For 16 films that contain tin, ionisation energy and surface energy were computed. The method was PBEsol, and the program was Quantum ESPRESSO 7.5. The table shows the results.

<table>
<tr><th>crystal</th><th>crystal structure</th><th>film</th><th>ionisation energy (eV)</th><th>surface energy (J/m²)</th></tr>
<tr><td>CsRbSnF6(11-20)</td><td>P3m1</td><td>6.2 Å</td><td>7.83</td><td>0.248</td></tr>
<tr><td>GeSnO4(010)</td><td>Cmmm</td><td>6.6 Å</td><td>7.72</td><td>0.972</td></tr>
<tr><td>Ge2SnO6(001)</td><td>C2/c</td><td>10.6 Å</td><td>7.25</td><td>1.388</td></tr>
<tr><td>SnSiO4(100)</td><td>Pmn2_1</td><td>8.9 Å</td><td>6.43</td><td>1.355</td></tr>
<tr><td>Rb2SnBr6(111)</td><td>Fm-3m</td><td>12.3 Å</td><td>6.32</td><td>0.060</td></tr>
<tr><td>HfSnS4(110)</td><td>Imma</td><td>7.7 Å</td><td>6.19</td><td>0.461</td></tr>
<tr><td>TiSnS4(110)</td><td>Imma</td><td>7.5 Å</td><td>6.10</td><td>0.358</td></tr>
<tr><td>SnS2(001)</td><td>Fd-3m</td><td>10.4 Å</td><td>5.99</td><td>0.391</td></tr>
<tr><td>Cd2SnO4(010)</td><td>Pbam</td><td>14.9 Å</td><td>5.92</td><td>0.957</td></tr>
<tr><td>ZnSn2O3(100)</td><td>C2/m</td><td>8.9 Å</td><td>4.99</td><td>0.489</td></tr>
<tr><td>Cu2SnS3(010)</td><td>Cc</td><td>17.1 Å</td><td>4.93</td><td>0.500</td></tr>
<tr><td>GeSnSeS(11-20)</td><td>R3m</td><td>4.0 Å</td><td>4.86</td><td>0.221</td></tr>
<tr><td>SiSnC2(11-20)</td><td>R3m</td><td>8.3 Å</td><td>4.84</td><td>2.069</td></tr>
<tr><td>Sn2Pb3Se4S(11-20)</td><td>R3m</td><td>6.4 Å</td><td>4.34</td><td>0.491</td></tr>
<tr><td>Sn2TeS(010)</td><td>Cm</td><td>6.4 Å</td><td>4.29</td><td>0.426</td></tr>
<tr><td>Ba2Sn(010)</td><td>Pnma</td><td>5.5 Å</td><td>2.10</td><td>0.431</td></tr>
</table>

Sorting by surface energy gives no clear order in the ionisation energy. CsRbSnF6(11-20) has the highest ionisation energy in the table, 7.83 eV. The lowest ionisation energy belongs to Ba2Sn(010), with 2.10 eV.